The table below lists the elastic constant C44, Young's modulus and elastic constant C11 of 10 crystals of three elements, all calculated with PBEsol in the unnamed code.

| crystal | structure | C44 (GPa) | Young's modulus (GPa) | C11 (GPa) |
|---|---|---|---|---|
| Al2Ni3Cu3 | P-4m2 | 122 | 207.87 | 248.06 |
| Ta2Al5Ru | P4/mmm | 92 | 203.47 | 228.58 |
| Zr4AgAu | P4/mmm | 71 | 116.53 | 178.47 |
| ScIrAs | P-62m | 69 | 209.95 | 310.91 |
| LiAlO2 | R-3m | 65 | 259.61 | 412.43 |
| AgAsN2 | I-42d | 52 | 122.29 | 198.33 |
| Cd2SeS | P4/mmm | 31 | 90.10 | 119.98 |
| AlGaSe3 | R-3 | 20 | 71.45 | 128.73 |
| MgCdSe2 | P-3m1 | 14 | 59.20 | 100.35 |
| Hg4SeS3 | P3m1 | 13 | 41.60 | 78.61 |

- Comparing the columns, crystals with a higher Young's modulus mostly have a higher elastic constant C11 as well.
- An exception appears with Cd2SeS and AlGaSe3. Although Cd2SeS has the higher Young's modulus (90.10 GPa against 71.45 GPa), its elastic constant C11 of 119.98 GPa is lower than the 128.73 GPa of AlGaSe3.
- Of all the crystals listed, LiAlO2 has the highest elastic constant C11, 412.43 GPa, while Hg4SeS3 has the lowest, 78.61 GPa.
- The mean elastic constant C11 is 106.92 GPa for the 4 crystals that contain selenium and 262.80 GPa for those that do not.